## Table of mean nearest-neighbour distance and formation energy for crystals that contain aluminium

The table lists mean nearest-neighbour distance and formation energy for 12 crystals that contain aluminium, calculated at the r2SCAN level with VASP.

\begin{tabular}{lrr}
\hline
crystal & mean nearest-neighbour distance (Å) & formation energy (eV/atom) \\
\hline
MgAlMo4 (C2/m) & 2.677 & 0.07 \\
Al2In4P3N3 (P3m1) & 2.191 & -0.28 \\
AlIn5Sb2As4 (Pmm2) & 2.616 & -0.35 \\
Al3GaSb2As2 (Cmm2) & 2.531 & -0.38 \\
TiTaAl6 (Cmmm) & 2.700 & -0.41 \\
Al3B3AsN5 (Amm2) & 1.633 & -0.44 \\
Al7Cu2Ru5 (P4/mmm) & 2.556 & -0.64 \\
TiNb3Al2Rh6 (P-3m1) & 2.563 & -0.67 \\
Al2Pt (I4/mcm) & 2.623 & -0.72 \\
LaAlGe (I4\_1md) & 2.738 & -0.81 \\
CsAl2AgO4 (P-6m2) & 2.075 & -2.03 \\
AlAuO2 (R-3m) & 1.969 & -2.13 \\
\hline
\end{tabular}

The mean nearest-neighbour distance and the formation energy show no clear relation in this table. MgAlMo4 has the highest formation energy in the table (0.07 eV/atom), and AlAuO2 has the lowest formation energy (-2.13 eV/atom). Not every crystal listed here has necessarily been made. Some are known only from calculations, which cannot show whether synthesis is possible.